Crystals of space group I4/mcm that contain oxygen: band gap, density and effective electron mass

We calculated the band gap, density and effective electron mass of 13 crystals of space group I4/mcm that contain oxygen with PBEsol, using VASP, and collect the values below. Unlike the other columns, the mean atomic mass comes from the formula and not from the calculations.

```
crystal    band gap (eV)  mean atomic mass (u)  density (g/cm³)  electron mass (mₑ)
MgHfO3               2.1                 50.16              6.9                0.32
ZnSnO3               0.5                 46.42              6.5                0.13
AlInO3               0.8                 37.96              6.4                0.21
Ba4NaBi3O            0.3                135.03              6.3                0.43
CdTiO3               1.7                 41.65              6.3                0.32
LaScO3               3.2                 46.37              5.9                0.80
ZrZnO3               0.6                 40.92              5.5                0.24
SrZrO3               3.7                 45.37              5.5                0.68
ScGaO3               2.5                 32.54              5.3                1.53
AlGaO3               0.5                 28.94              5.1                0.16
CaZrO3               3.7                 35.86              4.6                0.87
MgZrO3               2.0                 32.71              4.4                0.33
ScAlO3               2.7                 23.99              4.3                1.18
```

In most pairs of crystals, the one with the larger band gap also has the larger effective electron mass. An exception appears between AlInO3 (band gap 0.8 eV, effective electron mass 0.21 mₑ) and Ba4NaBi3O (band gap 0.3 eV, effective electron mass 0.43 mₑ). The band gap is larger for AlInO3, but its effective electron mass is smaller. Crystals that contain scandium (3 in the table) reach a mean band gap of 2.8 eV, compared with 1.6 eV for the rest. As usual for PBEsol, the calculated band gaps are likely smaller than measured ones.